Point defects in crystals that contain gallium: change in volume per atom and distance to the site's neighbours

Below are the change in volume per atom and distance to the site's neighbours of 15 point defects in crystals that contain gallium, each obtained from an LAK calculation in VASP 6.6.1.

\begin{tabular}{lrrrr}
\hline
crystal & crystal structure & defect & change in volume (\%) & mean distance to neighbours (Å) \\
\hline
Al2GaB2N5 & R3m & 20\% C & 2.7 & 1.5767 \\
AlGaIn2O6 & P-6m2 & 16.7\% P & 16.8 & 2.0737 \\
GaInCu2O4 & P-3m1 & 25\% Cl & 16.0 & 2.1266 \\
Al3GaPN3 & P3m1 & In-doped, cell of 32 atoms & 2.0 & 2.1616 \\
AlGa4InAs6 & P3m1 & 16.7\% S & 0.2 & 2.4701 \\
GaP & zinc blende & 12.5\% Se & 3.2 & 2.5642 \\
Ga2Pt & I4/mmm & 25\% Zn, −0.8\% biaxial strain in the (001) plane & 0.0 & 2.6220 \\
GaAs & zinc blende & 12.5\% Sb & 7.0 & 2.7423 \\
Ga4SbAs3 & P3m1 & Pb-doped, cell of 32 atoms & 2.7 & 2.8258 \\
GaIn3As4 & R3m & Pb-doped, cell of 32 atoms & 2.7 & 2.8300 \\
GaIn3SbAs3 & Pmm2 & 16.7\% Te, +1\% biaxial strain in the (001) plane & 3.2 & 2.8554 \\
ZrGa3 & I4/mmm & 16.7\% Al & -1.2 & 2.9330 \\
Ga2In3As5 & I-4m2 & 20\% Te & 9.2 & 2.9685 \\
GaN & wurtzite & 25\% Cl & 27.0 & 2.9722 \\
AlGa2InSb4 & Pm & Pb-doped, cell of 32 atoms & 1.6 & 2.9888 \\
\hline
\end{tabular}

The change in volume per atom and the distance to the site's neighbours show no consistent connection here. The 5 crystals that contain aluminium have a mean distance to the site's neighbours of 2.2542 Å, the others one of 2.7440 Å. Pb-doped AlGa2InSb4 has the largest distance to the site's neighbours in the table (2.9888 Å), and Al2GaB2N5 with 20% C has the smallest distance to the site's neighbours (1.5767 Å).